**Films with (110) faces: surface energy and work function**

What follows is a table of 14 films with (110) faces together with their surface energy and work function. The values are not measured but calculated, using r2SCAN+D3(BJ) as implemented in the unnamed code.

```
crystal          crystal structure    film  surface energy (J/m²)  work function (eV)
AgSe(110)              zinc blende   6.3 Å                  0.525                5.93
InAu3Sb2(110)               I4/mmm   8.4 Å                  0.647                4.38
LiAg(110)                CsCl type   8.9 Å                  0.974                3.40
LiAl(110)                    Fd-3m  15.7 Å                  0.995                4.10
AuO(110)                    P2_1/c   7.8 Å                  1.381                6.44
HfCd(110)                   P4/nmm   6.4 Å                  1.839                3.80
IrO2(110)                   rutile   9.5 Å                  2.034                5.99
TaNbC2(110)                 P4/mmm   6.7 Å                  2.046                3.45
Hf2InPt2Sb(110)              I-42d   6.7 Å                  2.125                4.36
Zr3Si(110)                  P4_2/n   7.7 Å                  2.129                3.36
Zr4AgAu(110)                P4/mmm   9.2 Å                  2.137                3.79
TiAlCu2(110)               Heusler   6.3 Å                  2.393                4.60
TiSi2(110)                    Fddd   6.2 Å                  2.507                4.89
TaC(110)                 rock salt   7.8 Å                  3.971                3.92
```

Among these crystals the surface energy is highest for TaC(110), at 3.971 J/m², and lowest for AgSe(110), at 0.525 J/m². The surface energy and the work function of these crystals do not appear to be related in any clear way. IrO2(110), with a surface energy of 2.034 J/m², and TaNbC2(110), with 2.046 J/m², are hardly to be told apart by this measure, but their work functions, 5.99 eV and 3.45 eV, are clearly different.